Below are 10 crystals that contain silver. Their formation energy and mean nearest-neighbour distance come from calculations with AM05 in VASP 6.6.1.

| crystal | structure | formation energy (eV/atom) | mean nearest-neighbour distance (Å) |
|---|---|---|---|
| KAg2Sb | Heusler | 0.0680 | 3.0951 |
| Y3Zn2Ag | P4/mmm | -0.3404 | 3.0575 |
| ThLaAg4 | P6/mmm | -0.2030 | 2.9411 |
| Ag3Au | P-6m2 | -0.0210 | 2.8490 |
| AgAu | Pmmn | -0.0416 | 2.8413 |
| InAgSe2 | R-3m | -0.3117 | 2.7922 |
| AgPt | Pmmn | 0.0014 | 2.7392 |
| CaAgP | P-62m | -0.7840 | 2.7206 |
| MnCoAgGe | F-43m | 0.1957 | 2.5931 |
| K2FeAgH6 | P4/mmm | 0.0582 | 1.9068 |

MnCoAgGe has the highest formation energy in the table, at 0.1957 eV/atom. CaAgP has the lowest formation energy, at -0.7840 eV/atom. For these crystals, the formation energy does not follow the mean nearest-neighbour distance in any clear way. The mean nearest-neighbour distance of KAg2Sb (3.0951 Å) is close to that of Y3Zn2Ag (3.0575 Å). The formation energy is not close, though. It is 0.0680 eV/atom for KAg2Sb and -0.3404 eV/atom for Y3Zn2Ag.